## Computed formation energy and net spin moment per atom of crystals that contain manganese

Below are 8 crystals that contain manganese with their formation energy and net spin moment per atom. All values are calculated: PBE, run in VASP.

| crystal | structure | formation energy (eV/atom) | net moment per atom (μB) |
|---|---|---|---|
| LuMg12Mn4Al12 | I-42m | 0.011 | 0.00 |
| Zr4MnAs | P4/mcc | −0.444 | 0.00 |
| V3Mn2SbAs3 | P2/m | −0.321 | 0.00 |
| Hf9Mn4B | P6_3/mmc | −0.169 | 0.07 |
| Mn2Fe2Hg9 | I-43m | 0.260 | 0.92 |
| TiMnCo2 | Heusler | −0.298 | 1.23 |
| K3Mn2Tl | Cmce | 0.528 | 1.46 |
| Mn17Ag3Sn3Sb3 | P31m | 0.278 | 1.84 |

Where the formation energy is higher, the net spin moment per atom is mostly larger as well. LuMg12Mn4Al12 and TiMnCo2 go against this. LuMg12Mn4Al12 has the higher formation energy (0.011 eV/atom against −0.298 eV/atom), yet its net spin moment per atom is smaller: 0.00 μB against 1.23 μB.